Unnamed-code calculations with HSE06 gave the density, volume per atom and formation energy of the 7 crystals of three elements in the table. Unlike the other columns, the mean atomic mass is fixed by the formula alone.

```
crystal  structure  density (g/cm³)  volume per atom (Å³)  mean atomic mass (u)  formation energy (eV/atom)
InCd2N        R-3m            7.709                  19.0                    88                      0.4590
Cu4AuSn         C2           10.810                  14.6                    95                     -0.0517
V4C3O         R-3m            6.024                   8.8                    32                     -0.8831
ZrMoN2        P312            8.211                  10.9                    54                     -0.9118
MnCuO2      I4_122            5.347                  11.7                    38                     -1.1307
SrCdO2      P4/mmm            6.411                  15.0                    58                     -1.8575
La2NiS4     I4/mmm            5.096                  21.6                    66                     -1.9097
```

A higher density generally goes with a higher formation energy here, though not in every case. The tendency fails for Cu4AuSn compared with InCd2N. Its density is higher (10.810 g/cm³ against 7.709 g/cm³), but its formation energy is lower (-0.0517 eV/atom against 0.4590 eV/atom).

If the table is split, the 3 crystals that contain oxygen come to a mean density of 5.927 g/cm³, the rest to 7.957 g/cm³. No crystal in the table exceeds Cu4AuSn in density (10.810 g/cm³), and none falls below La2NiS4 (5.096 g/cm³).